Each of the 9 crystals of space group Amm2 that contain chlorine in the table was calculated with PET-OMAD-S in UPET 0.3.1, and the columns give the resulting formation energy, volume per atom and maximum zone-centre phonon frequency without LO shift.

\begin{tabular}{lrrr}
\hline
crystal & formation energy (eV/atom) & volume per atom (Å³) & max. phonon at Γ, no LO shift (cm⁻¹) \\
\hline
GeSnSbCl & -0.17 & 24.14 & 162 \\
CdSnSbCl & -0.25 & 25.44 & 147 \\
NaAuCl2 & -0.77 & 21.53 & 200 \\
NaCuCl2 & -0.99 & 19.23 & 259 \\
NaAgCl2 & -1.08 & 22.03 & 210 \\
K5PS4Cl2 & -1.30 & 30.01 & 534 \\
Cs2HgGeCl6 & -1.32 & 29.25 & 219 \\
Sr2Zr2P3Cl3 & -1.42 & 23.77 & 400 \\
NaLiCl2 & -1.77 & 20.35 & 384 \\
\hline
\end{tabular}

The largest volume per atom in the table belongs to K5PS4Cl2 (30.01 Å³), the smallest to NaCuCl2 (19.23 Å³). Across the table, knowing the volume per atom of a crystal says little about its formation energy. Averaged over the 4 crystals that contain sodium, the volume per atom is 20.79 Å³, compared with 26.52 Å³ for the rest. In volume per atom, GeSnSbCl and Sr2Zr2P3Cl3 are close, at 24.14 Å³ and 23.77 Å³, yet in formation energy they are well apart, at -0.17 eV/atom and -1.42 eV/atom.

The results say nothing about whether all of these crystals can be made, and some of them exist only on paper.